### Table of density and mean nearest-neighbour distance for crystals that contain zinc

This table holds calculated values of the density and mean nearest-neighbour distance for 8 crystals that contain zinc. All calculations used PBE+D3 and were run in SIESTA 5.4.2.

```
crystal      structure  density (g/cm³)  mean nearest-neighbour distance (Å)
ZnHg4S5            R3m             6.91                               2.4925
Zn3CdTe2S2        Cmm2             5.05                               2.4860
ZnO          rock salt             6.85                               2.1448
ZnHg4S5          I-4m2             6.87                               2.5113
NaZnP           P4/nmm             3.61                               2.6251
HgZnTe2           P3m1             6.71                               2.7249
Zn3PbTe2Se2         Cm             5.82                               2.6020
ZnCdO2             R3m             6.15                               2.0327
```

The largest mean nearest-neighbour distance belongs to HgZnTe2, at 2.7249 Å. The smallest belongs to ZnCdO2, at 2.0327 Å. We see no clear connection between the mean nearest-neighbour distance and the density among these crystals. With 2.4860 Å and 2.5113 Å, Zn3CdTe2S2 and ZnHg4S5 (I-4m2) are nearly equal in mean nearest-neighbour distance, yet the density is 5.05 g/cm³ for Zn3CdTe2S2 and 6.87 g/cm³ for ZnHg4S5 (I-4m2).